### Calculated density, Young's modulus and elastic constant C33 of crystals that contain chromium

Below are 13 crystals that contain chromium. For each one the density, Young's modulus and elastic constant C33 were calculated with PET-OMat-S, using UPET 0.3.1.

```
crystal	structure	density (g/cm³)	Young's modulus (GPa)	C33 (GPa)
CrFeNi2P2	P-62m	7.1	199.81	240.82
Ba2CeCrS6	P4/mmm	4.2	57.94	117.83
ScCr2	P6_3/mmc	5.5	84.15	193.96
Cr3Fe3Sn2	P-6m2	8.3	152.28	254.44
Nb4CrC2N3	P-6m2	7.6	495.74	714.56
Hf2CrCN2	P3m1	11.3	346.50	308.52
CrInCoCu	P4mm	8.2	101.09	156.74
Ta3V2CrC6	P-6	9.8	275.00	574.31
Ti3Cr2MoN6	P-6	5.9	308.46	537.37
CrPt3Si4	R3	11.2	127.85	286.22
CrMoC	I-4m2	7.8	320.65	252.23
CrSn2	P6_222	7.9	62.30	143.96
CrPd4	I4/m	10.6	150.27	163.61
```

Of all the crystals, Nb4CrC2N3 has the highest elastic constant C33. It is 714.56 GPa. At the other end stands Ba2CeCrS6, with 117.83 GPa. Crystals with a higher elastic constant C33 mostly have a higher Young's modulus as well. Not every pair follows the trend. Take CrPt3Si4 and CrFeNi2P2, with an elastic constant C33 of 286.22 GPa and 240.82 GPa. The Young's modulus values are 127.85 GPa and 199.81 GPa. So the Young's modulus of CrPt3Si4 is lower, against the trend.